Density and volume per atom across crystals with the bcc structure

Each row is one of 11 crystals with the bcc structure. The columns give density and volume per atom. Every value was calculated with revPBE+D4, using VASP.

```
crystal  density (g/cm³)  volume per atom (Å³)
Ti                  4.65                  17.1
Al                  2.81                  15.9
K                   0.86                  75.5
Bi                 11.56                  30.0
Mo                 10.35                  15.4
Zn                  7.43                  14.6
Fe                  8.38                  11.1
V                   6.38                  13.2
Au                 18.94                  17.3
Pd                 11.80                  15.0
W                  19.30                  15.8
```

No clear trend links the volume per atom to the density here. The density follows from two quantities. These are the mean atomic mass and the volume per atom. Dividing the first by the second, in u and Å³, and multiplying by 1.6605 yields g/cm³. For density, W leads with 19.30 g/cm³. K comes last with 0.86 g/cm³.